**Computed values of transverse speed of sound and lattice parameter a for crystals of space group Pa-3**

For 12 crystals of space group Pa-3, the transverse speed of sound and lattice parameter a were computed at the MACE-MPA-0 level with MACE 0.3.16. The results are collected in the table.

| crystal | transverse speed of sound (km/s) | a (Å) |
|---|---|---|
| RuO2 | 4.0 | 4.937 |
| IrO2 | 3.1 | 4.962 |
| NbO2 | 3.1 | 5.128 |
| HfO2 | 3.2 | 5.170 |
| PtP2 | 3.5 | 5.762 |
| PtAs2 | 2.6 | 6.043 |
| PtSe2 | 1.8 | 6.212 |
| CoSb2 | 2.1 | 6.237 |
| SnP2 | 2.8 | 6.360 |
| PtSb2 | 2.1 | 6.553 |
| AlAs | 3.0 | 7.041 |
| AlSb | 2.3 | 7.632 |

The highest transverse speed of sound in the table is found for RuO2 (4.0 km/s), the lowest for PtSe2 (1.8 km/s). The transverse speed of sound is mostly lower where the lattice parameter a is larger. This tendency is not followed by AlAs and PtSe2. Although AlAs has the larger lattice parameter a (7.041 Å against 6.212 Å), its transverse speed of sound is higher (3.0 km/s against 1.8 km/s).